Here we collect calculated values of the change in volume per atom and distance to the site's neighbours for 8 point defects in crystals that contain nitrogen. Every value comes from PBEsol calculations run in VASP.

```
crystal,crystal structure,defect,change in volume (%),mean distance to neighbours (Å)
AlGaPN,P3m1,12.5% Pb,3.44,2.35
Si3Ge3N8,C2,"Sb-doped, cell of 28 atoms",3.59,2.09
TaNbN,P31m,"B-doped, cell of 27 atoms",1.18,2.19
TiN,rock salt,25% Zr,8.04,2.16
ScIn3N4,Pm-3m,12.5% C,1.10,2.31
NaScI2N2,P4/mbm,25% S,-5.90,2.62
Ti5CN4,R-3m,20% Zr,5.43,2.23
Y2Sc3N5,I4/mmm,10% O,-0.63,2.30
```

- The distance to the site's neighbours and the change in volume per atom tend to move in opposite directions: a larger distance to the site's neighbours mostly goes with a smaller change in volume per atom.
- The trend does not hold for AlGaPN with 12.5% Pb and Y2Sc3N5 with 10% O. Although the distance to the site's neighbours of AlGaPN with 12.5% Pb is larger (2.35 Å against 2.30 Å), its change in volume per atom of 3.44 % is larger than the -0.63 % of Y2Sc3N5 with 10% O.
- Averaged over the 3 crystals that contain scandium, the distance to the site's neighbours is 2.41 Å. For the remaining crystals it is 2.20 Å.
- The largest distance to the site's neighbours in the table belongs to NaScI2N2 with 25% S, at 2.62 Å, and the smallest to Sb-doped Si3Ge3N8, at 2.09 Å.